For 7 crystals of three elements, minimum optical phonon frequency and density were calculated with PET-OMAD-S using UPET 0.3.1 and are tabulated below.

\begin{tabular}{lrrr}
\hline
crystal & structure & min. optical phonon at Γ (cm⁻¹) & density (g/cm³) \\
\hline
Zn3CdS4 & Cm & 51 & 4.41 \\
Ba3SrBi2 & Immm & 35 & 6.01 \\
ZrTaSi2 & Amm2 & 49 & 8.26 \\
MgCdTe2 & P4/mmm & 26 & 6.17 \\
Ga2AsP & R3m & 65 & 4.77 \\
GaSb3N4 & P-43m & -280 & 6.17 \\
HgAl2Se4 & spinel & 55 & 5.95 \\
\hline
\end{tabular}

ZrTaSi2 has the highest density (8.26 g/cm³), Zn3CdS4 the lowest density (4.41 g/cm³). As the minimum optical phonon frequency rises, the density mostly falls. ZrTaSi2 is an exception: its minimum optical phonon frequency is higher than that of MgCdTe2 (49 cm⁻¹ against 26 cm⁻¹), yet its density is higher (8.26 g/cm³ against 6.17 g/cm³).

The table gives imaginary frequencies as negative values. Any such value means that the structure is not stable in this form.